This log entry collects the band gaps of 8 crystals of space group P6_3mc, calculated at the PBEsol level in FLEUR. For the structures, a prior PBE+D3(BJ) relaxation was used. Mean atomic mass comes from the chemical formula, not from the calculations.

\begin{tabular}{lrr}
\hline
crystal & band gap (eV) & mean atomic mass (u) \\
\hline
MoTeS & 0.329 & 85.2 \\
MoTeSe & 0.530 & 100.8 \\
MoPBr & 0.000 & 68.9 \\
MoN & 0.000 & 55.0 \\
WTeSe & 0.668 & 130.1 \\
ReTeS & 0.000 & 115.3 \\
ZrSeS & 0.000 & 67.4 \\
SnS2 & 0.976 & 60.9 \\
\hline
\end{tabular}

For this set, band gap shows no obvious dependence on mean atomic mass.